The table lists ionisation energy and mean nearest-neighbour distance for 12 films with (001) faces that contain oxygen, all calculated with PBEsol in Quantum ESPRESSO.

```
crystal         crystal structure                    film  ionisation energy (eV)  mean nearest-neighbour distance (Å)
BaLa2HfO6(001)             P2_1/c                  17.4 Å                    4.01                                 2.18
ZnO(001)                rock salt                  10.7 Å                    5.16                                 2.12
ZrSO(001)                   P2_13                   5.7 Å                    5.48                                 2.11
MgO(001)                rock salt                  10.5 Å                    5.27                                 2.10
ZrO2(001)                I4_1/amd                  10.7 Å                    5.99                                 2.07
SrMgO2(001)                  Pnma                   5.4 Å                    5.52                                 2.02
Ti5S2O8(001)                    –  12 Å, S at the surface                    6.90                                 1.98
ZrTiO4(001)                  C2/m                  14.5 Å                    6.90                                 1.93
Ta2ZnO6(001)             P4_2/mnm                   4.6 Å                    8.15                                 1.85
TiO2(001)                  P2_1/c                   4.9 Å                    7.50                                 1.81
CdSe2O5(001)                 C2/c                  13.1 Å                    6.64                                 1.77
NaScSi2O6(001)               C2/c                  10.3 Å                    5.68                                 1.70
```

Crystals with a higher ionisation energy tend to have a smaller mean nearest-neighbour distance, though not in every case. Not every pair follows the tendency. The ionisation energy of Ti5S2O8(001) is higher than that of NaScSi2O6(001) (6.90 eV versus 5.68 eV), while its mean nearest-neighbour distance of 1.98 Å is larger than the 1.70 Å of NaScSi2O6(001).